Mean nearest-neighbour distance and density for a set of crystals of three elements

For 16 crystals of three elements, the mean nearest-neighbour distance and density were calculated with BEEF-vdW in VASP, and the results are collected in the table. The column for mean atomic mass is derived from the formula rather than from the calculations.

```
crystal,structure,mean nearest-neighbour distance (Å),density (g/cm³),mean atomic mass (u)
Al3InP4,Amm2,2.402,3.0,40.0
BaCuGe3,Fmm2,2.750,6.3,83.8
ZnSnO3,R3c,2.031,6.5,46.4
Pt2SeS,P4/mmm,2.608,11.7,125.3
GaAuS2,I-42d,2.388,6.2,82.7
NbGaO4,C2/m,1.896,4.9,37.8
In6As5N,P31m,2.487,5.5,89.8
BaZrN2,R-3m,2.431,6.6,64.1
Ta2Ni5Pd5,Pmmm,2.655,11.7,99.0
AlCuPd2,Heusler,2.645,8.8,75.8
Zr5ZnPb3,P6_3/mcm,2.907,9.4,127.0
TiPdGe,half-Heusler,2.592,7.0,75.6
CoPtMo2,I4/mmm,2.673,12.9,111.5
CdHgO2,Pmmn,2.404,9.7,86.2
AlNi5As,P4/mmm,2.407,7.6,56.5
TiFe2Si,Heusler,2.464,6.8,46.9
```

Of the crystals in the table, CoPtMo2 has the highest density at 12.9 g/cm³, and Al3InP4 has the lowest, at 3.0 g/cm³. The density generally follows the mean atomic mass. A higher mean atomic mass usually comes with a higher density, though not in every case. The trend does not hold everywhere. Compared with AlNi5As, In6As5N has a higher mean atomic mass (89.8 u against 56.5 u), but its density is lower (5.5 g/cm³ against 7.6 g/cm³). In6As5N is less dense than AlNi5As even though its atoms are heavier. The reason is the volume per atom, which is 27.344 Å³ for In6As5N and 12.421 Å³ for AlNi5As. Since density is mean atomic mass divided by this volume, the larger volume outweighs the heavier atoms.